## Calculated band gap, minimum optical phonon frequency and mean nearest-neighbour distance of crystals that contain magnesium

The band gap, minimum optical phonon frequency and mean nearest-neighbour distance reported here for 14 crystals that contain magnesium are calculated values. I obtained them with LDA, as implemented in SIESTA 5.4.2, and list them in the table.

| crystal | structure | band gap (eV) | min. optical phonon at Γ (cm⁻¹) | mean nearest-neighbour distance (Å) |
|---|---|---|---|---|
| MgTiO3 | I4/mcm | 2.1 | -252.32 | 1.97 |
| MgAgHBr2 | Pmmm | 2.0 | 31.40 | 2.41 |
| Mg2BiBr | R3m | 0.0 | 35.95 | 2.78 |
| Mg2AsI | R3m | 0.8 | 38.20 | 2.60 |
| MgZnTe2 | P-4m2 | 1.6 | 48.66 | 2.68 |
| MgI2 | CdI2 type | 3.3 | 70.56 | 2.90 |
| Mg2AgSb | Heusler | 0.0 | 74.23 | 2.97 |
| Mg2PbP2 | P-4m2 | 0.0 | 74.78 | 2.69 |
| MgZnS2 | R-3m | 1.8 | 77.94 | 2.23 |
| MgZr3 | Pm-3n | 0.0 | 90.87 | 2.86 |
| MgZnO2 | Cm | 2.1 | 105.29 | 1.95 |
| MgZnO2 | R3m | 1.9 | 112.44 | 1.95 |
| MgBi | WC type | 0.0 | 117.13 | 3.12 |
| MgSn | R-3m | 0.0 | 121.48 | 3.03 |

Crystals with a larger band gap tend to have a smaller mean nearest-neighbour distance, although the trend is not strict. I find a departure from this tendency in MgI2 and Mg2AsI. The band gap is 3.3 eV for MgI2 and 0.8 eV for Mg2AsI, so it is larger for MgI2, yet the mean nearest-neighbour distance of MgI2, 2.90 Å, is larger than the 2.60 Å of Mg2AsI.

When reading the phonon frequencies in the table, a negative sign should be taken to mean an imaginary frequency. I take such a result to indicate that the structure is not stable as given.